### Formation energy, volume per atom and density calculated for crystals that contain tin

Listed below are 7 crystals that contain tin together with their formation energy, volume per atom and density. Each value comes from a calculation with rev-vdW-DF2 in VASP 6.6.1.

| crystal | formation energy (eV/atom) | volume per atom (Å³) | density (g/cm³) |
|---|---|---|---|
| CaSnO2 (P4mm) | -2.15 | 17.52 | 4.521 |
| WSnTe2S2 (P-6m2) | -0.16 | 23.77 | 7.241 |
| MoSn3Se8 (Pmm2) | -0.20 | 24.34 | 6.163 |
| GeSn3Se8 (P2/m) | -0.27 | 25.43 | 5.771 |
| Sn2SeS (Amm2) | -0.52 | 25.48 | 5.677 |
| W2Sn2Te5Se3 (P3m1) | -0.06 | 26.52 | 7.721 |
| CdSnBiSb (Pmm2) | 0.05 | 28.61 | 8.153 |

Ranking the crystals by density or by formation energy gives the same order in every position.